Here we report calculated band gap, surface energy, electron affinity and mean nearest-neighbour distance for 16 films with (100) faces that contain sulfur. All values come from PBEsol calculations run in VASP.

| crystal | crystal structure | film | band gap (eV) | surface energy (J/m²) | electron affinity (eV) | mean nearest-neighbour distance (Å) |
|---|---|---|---|---|---|---|
| Hg5TeSe2S2(100) | Imm2 | 8.7 Å | 0.42 | 0.185 | 4.727 | 2.567 |
| Pb4Te3S(100) | C2/m | 21.8 Å | 0.67 | 0.480 | 4.451 | 2.984 |
| Sn2SeS(100) | Pmn2_1 | 4.1 Å | 0.81 | 0.297 | 4.051 | 2.664 |
| Ag2GeS3(100) | Cmc2_1 | 17.5 Å | 0.89 | 0.166 | 4.693 | 2.295 |
| ZnCd2Hg2S5(100) | Imm2 | 8.1 Å | 1.17 | 0.341 | 4.546 | 2.423 |
| GaCu2BS4(100) | I-4 | 12.7 Å | 1.17 | 1.104 | 4.327 | 2.030 |
| K2S3(100) | Cmc2_1 | 10.7 Å | 1.42 | 0.277 | 3.329 | 2.493 |
| Zn5TeS4(100) | I-4m2 | 7.8 Å | 1.42 | 0.423 | 3.633 | 2.308 |
| Zn5TeSeS3(100) | Imm2 | 7.9 Å | 1.50 | 0.406 | 3.661 | 2.333 |
| Zn5TeSe2S2(100) | Imm2 | 8.0 Å | 1.51 | 0.388 | 3.730 | 2.351 |
| Zn6TeSe3S2(100) | C2 | 11.9 Å | 1.63 | 0.460 | 3.852 | 2.353 |
| Cd3TeSeS(100) | Imm2 | 4.4 Å | 1.63 | 0.276 | 3.728 | 2.543 |
| Ag3PS4(100) | Pmn2_1 | 11.3 Å | 1.76 | 0.317 | 3.851 | 2.204 |
| Li2GePbS4(100) | I-42m | 13.0 Å | 2.00 | 0.423 | 4.228 | 2.365 |
| Mg3Se2S(100) | I-4m2 | 6.2 Å | 2.61 | 0.565 | 3.276 | 2.462 |
| Mg4CdS5(100) | I-4m2 | 4.0 Å | 2.92 | 0.510 | 3.356 | 2.372 |

As a rule, though not a strict one, the band gap decreases as the electron affinity increases. The trend does not hold for Li2GePbS4(100) and K2S3(100). Although the electron affinity of Li2GePbS4(100) is larger (4.228 eV versus 3.329 eV), its band gap (2.00 eV) is larger than that of K2S3(100) (1.42 eV). For K2S3(100) and Mg3Se2S(100) the electron affinity is nearly the same, 3.329 eV and 3.276 eV, whereas the band gap differs clearly: 1.42 eV for K2S3(100) and 2.61 eV for Mg3Se2S(100).